Here we look at 9 crystals that contain magnesium. The table shows their band gaps. We calculated these values with optB88-vdW, using VASP. The crystal structures were relaxed before these calculations. This was done with another method, HSE06. The mean atomic mass was not computed by the program. It is simply worked out from the formula.

| crystal | mean atomic mass (u) | band gap (eV) |
|---|---|---|
| MgAl4As4Se (R3m) | 51.1 | 1.47 |
| MgSe (zinc blende) | 51.6 | 2.62 |
| Mg5CdSe6 (Cm) | 59.0 | 2.15 |
| Mg2GaAgSe4 (I-42m) | 67.8 | 1.39 |
| CaMgGaAgSe4 (I-4) | 69.7 | 1.33 |
| MgCdSe2 (Cm) | 73.7 | 1.42 |
| MgCd2Se3 (Cc) | 81.0 | 1.11 |
| Mg2CdHg2Te5 (C222_1) | 120.0 | 0.53 |
| Mg2CdHg2Te5 (C222) | 120.0 | 0.53 |

There is a tendency in the table. Crystals with a higher mean atomic mass generally show a smaller band gap. It holds for most crystals, but not necessarily for all. Here is one exception. The mean atomic mass of MgSe is 51.6 u, and that of MgAl4As4Se is 51.1 u. So MgSe has the higher mean atomic mass. But the band gap of MgSe is larger: 2.62 eV, compared with 1.47 eV for MgAl4As4Se. A similar mean atomic mass does not mean a similar band gap. MgAl4As4Se has 51.1 u and MgSe has 51.6 u. Yet their band gap values are 1.47 eV and 2.62 eV.